### Calculated formation energy, mean nearest-neighbour distance, maximum zone-centre phonon frequency without LO shift and minimum optical phonon frequency of crystals of four elements

This section collects formation energy, mean nearest-neighbour distance, maximum zone-centre phonon frequency without LO shift and minimum optical phonon frequency for 6 crystals of four elements. The values are results of PBE calculations carried out with CP2K.

```
crystal	structure	formation energy (eV/atom)	mean nearest-neighbour distance (Å)	max. phonon at Γ, no LO shift (cm⁻¹)	min. optical phonon at Γ (cm⁻¹)
YGeSbS4	I-4m2	-0.8033	2.7299	248.1	-136.45
ZrTiPd2Sn2	P-4m2	-0.6100	2.7357	213.0	93.15
YNbGe2O8	I-4	-2.2591	1.8652	715.0	126.70
Sr2ScTaO6	C2/m	-3.2635	2.1183	804.2	52.38
GaInSbAs	P3m1	-0.2079	2.6050	233.0	63.88
YCuTeO	Pmm2	-1.4873	2.3017	416.0	-67.70
```

- When the crystals are compared pairwise, the one with the higher maximum zone-centre phonon frequency without LO shift mostly has the lower formation energy.
- An exception is found in GaInSbAs and ZrTiPd2Sn2. The maximum zone-centre phonon frequency without LO shift is 233.0 cm⁻¹ for GaInSbAs and 213.0 cm⁻¹ for ZrTiPd2Sn2, so GaInSbAs has the higher maximum zone-centre phonon frequency without LO shift, while its formation energy, -0.2079 eV/atom, is higher than that of ZrTiPd2Sn2, -0.6100 eV/atom.
- Averaged over the 3 crystals that contain oxygen, the maximum zone-centre phonon frequency without LO shift is 645.1 cm⁻¹. For the remaining crystals the average is 231.4 cm⁻¹.
- The highest maximum zone-centre phonon frequency without LO shift in the table belongs to Sr2ScTaO6, at 804.2 cm⁻¹, and the lowest to ZrTiPd2Sn2, at 213.0 cm⁻¹.

A few frequencies in this table may be negative. These are imaginary frequencies, and their presence means the structure would not remain stable in the form shown.